The table lists the band gap and maximum zone-centre phonon frequency without LO shift of 10 crystals of space group P3m1. The values were calculated with r2SCAN in VASP 6.6.1. These calculations do not tell whether each crystal can be made. Some are known only on paper.

```json
[
  {"crystal": "MgSiSb2", "band gap (eV)": 0.00, "max. phonon at Γ, no LO shift (cm⁻¹)": 360.7},
  {"crystal": "CdHgTeSe", "band gap (eV)": 0.00, "max. phonon at Γ, no LO shift (cm⁻¹)": 172.3},
  {"crystal": "Al2InBP4", "band gap (eV)": 0.39, "max. phonon at Γ, no LO shift (cm⁻¹)": 694.6},
  {"crystal": "TaSi2B", "band gap (eV)": 0.00, "max. phonon at Γ, no LO shift (cm⁻¹)": 506.7},
  {"crystal": "YScAlN3", "band gap (eV)": 0.73, "max. phonon at Γ, no LO shift (cm⁻¹)": 681.2},
  {"crystal": "HfTaC", "band gap (eV)": 0.00, "max. phonon at Γ, no LO shift (cm⁻¹)": 600.2},
  {"crystal": "In6As5P", "band gap (eV)": 0.20, "max. phonon at Γ, no LO shift (cm⁻¹)": 315.1},
  {"crystal": "Ga3AlN4", "band gap (eV)": 2.77, "max. phonon at Γ, no LO shift (cm⁻¹)": 780.6},
  {"crystal": "Al2GaSbP2", "band gap (eV)": 0.31, "max. phonon at Γ, no LO shift (cm⁻¹)": 444.0},
  {"crystal": "Ga2SbAs3", "band gap (eV)": 0.00, "max. phonon at Γ, no LO shift (cm⁻¹)": 276.8}
]
```

Crystals with a larger band gap mostly have a higher maximum zone-centre phonon frequency without LO shift as well. The tendency does not hold for In6As5P and TaSi2B. The band gap of In6As5P is larger: 0.20 eV against 0.00 eV. But its maximum zone-centre phonon frequency without LO shift is lower: 315.1 cm⁻¹ against 506.7 cm⁻¹.

Al2GaSbP2 is another exception. Its band gap of 0.31 eV is larger than that of HfTaC (0.00 eV), yet its maximum zone-centre phonon frequency without LO shift of 444.0 cm⁻¹ is lower than the 600.2 cm⁻¹ of HfTaC. The 4 crystals that contain aluminium have a mean band gap of 1.05 eV. The others have a mean of 0.03 eV.